## Point defects in crystals that contain selenium, with calculated outward shift of the neighbours, maximum shift of a host atom, maximum gap near the Fermi level and defect formation energy

Listed below are 9 point defects in crystals that contain selenium with their outward shift of the neighbours, maximum shift of a host atom, maximum gap near the Fermi level and defect formation energy, as calculated with rev-vdW-DF2 in VASP.

| crystal | crystal structure | defect | mean outward shift of neighbours (Å) | max. shift of a host atom (Å) | max. gap near the Fermi level (eV) | defect formation energy (eV) |
|---|---|---|---|---|---|---|
| W2Mo2Te5Se3 | P3m1 | Se vacancy (site 3 of 3), cell of 35 atoms | -0.13 | 0.150 | 0.3 | 3.465 |
| WTeSe | P-6m2 | Te-on-Se antisite, −0.5% biaxial strain in the (0001) plane, cell of 24 atoms | 0.05 | 0.050 | 0.7 | 0.721 |
| WMoSe3S | P3m1 | S vacancy (next to 3 Mo), cell of 35 atoms | 0.02 | 0.121 | 0.3 | 3.422 |
| W3MoSe5S3 | P3m1 | Se vacancy (site 5 of 5), cell of 35 atoms | -0.09 | 0.096 | 0.5 | 2.771 |
| ZnSnSeS | R3m | Se vacancy, cell of 27 atoms | -0.24 | 0.288 | 0.4 | 1.907 |
| WMoTe2Se2 | P3m1 | W-on-Se antisite (next to 3 W), cell of 24 atoms | -0.21 | 0.213 | 0.4 | 5.140 |
| WSeS | P-6m2 | Se-on-S antisite, cell of 24 atoms | 0.03 | 0.027 | 0.9 | 0.581 |
| W2Se3S | P3m1 | Se vacancy (site 1 of 3), cell of 23 atoms | -0.07 | 0.080 | 0.3 | 3.031 |
| Ga4SeS3 | P3m1 | Ga-on-Se antisite, −0.8% biaxial strain in the (0001) plane, cell of 32 atoms | -0.09 | 0.181 | 0.3 | 2.729 |

The table showed a tendency for crystals of larger outward shift of the neighbours to have a smaller maximum shift of a host atom. Compared with the Se-on-S antisite in WSeS, the Te-on-Se antisite in WTeSe had a larger outward shift of the neighbours, 0.05 Å against 0.03 Å, but a larger maximum shift of a host atom, 0.050 Å against 0.027 Å, contrary to the tendency. The outward shift of the neighbours ranged from -0.24 Å for the Se vacancy in ZnSnSeS to 0.05 Å for the Te-on-Se antisite in WTeSe.